Data set of crystals of space group I4mm with maximum zone-centre phonon frequency without LO shift and effective hole mass

Each row holds one of 7 crystals of space group I4mm, together with its maximum zone-centre phonon frequency without LO shift and effective hole mass. The values come from PBE calculations run in VASP 6.6.1.

| crystal | max. phonon at Γ, no LO shift (cm⁻¹) | hole mass (mₑ) |
|---|---|---|
| ScBiTeO2 | 456.7 | 0.31 |
| CaTi2PbO6 | 799.6 | 0.81 |
| YScAlN3 | 744.1 | 0.41 |
| ZrTiPb2O6 | 773.5 | 0.55 |
| SrYGaO4 | 674.9 | 1.59 |
| BaLaGaO4 | 551.6 | 1.61 |
| Sr2CaTi2O7 | 685.6 | 1.36 |

Of all entries, CaTi2PbO6 has the highest maximum zone-centre phonon frequency without LO shift (799.6 cm⁻¹) and ScBiTeO2 the lowest (456.7 cm⁻¹). In this table, maximum zone-centre phonon frequency without LO shift and effective hole mass show no clear relation.